# Mean nearest-neighbour distance and shear modulus of crystals with the zinc-blende structure

Collected here are 8 crystals with the zinc-blende structure together with their mean nearest-neighbour distance and shear modulus, as calculated in MACE with MACE-MPA-0.

| crystal | mean nearest-neighbour distance (Å) | shear modulus (GPa) |
|---|---|---|
| CuO | 1.96 | 11.3 |
| ZnO | 2.01 | 41.4 |
| HgO | 2.30 | 5.2 |
| ZnS | 2.36 | 31.0 |
| ZnSe | 2.49 | 26.4 |
| CdS | 2.58 | 14.2 |
| ZnTe | 2.69 | 20.5 |
| MgTe | 2.81 | 11.6 |

Sorting the crystals by mean nearest-neighbour distance leaves their shear modulus without any recognisable pattern. The mean nearest-neighbour distance rises step by step along ZnO 2.01 Å, ZnS 2.36 Å, ZnSe 2.49 Å, ZnTe 2.69 Å, where one element is replaced by the next one down its group.